# Computed shear modulus, Debye temperature and elastic constant C11 for crystals that contain aluminium

For 7 crystals that contain aluminium, the shear modulus, Debye temperature and elastic constant C11 were calculated in MACE with MACE-MPA-0, and the table collects the results.

| crystal | shear modulus (GPa) | elastic Debye temperature (K) | C11 (GPa) |
|---|---|---|---|
| AlSb (Pa-3) | 23 | 248.4 | 79.76 |
| MnAlCdCu (P4mm) | 43 | 332.6 | 144.81 |
| Al2CoCu (Heusler) | 61 | 461.3 | 203.11 |
| RbHf2AlO6 (P4/mmm) | 83 | 486.1 | 313.86 |
| Y3AlO6 (R3) | 68 | 524.1 | 277.14 |
| AlGaO3 (cubic perovskite) | 72 | 600.2 | 265.35 |
| Sc3AlGaN5 (R3m) | 123 | 766.8 | 412.87 |

At the top of the range in Debye temperature stood Sc3AlGaN5 with 766.8 K, and at the bottom AlSb with 248.4 K. Crystals with a higher Debye temperature mostly had a higher shear modulus as well. A counterexample was Y3AlO6 compared with RbHf2AlO6. Its Debye temperature of 524.1 K exceeded the 486.1 K of RbHf2AlO6, but its shear modulus of 68 GPa was lower than the 83 GPa of RbHf2AlO6.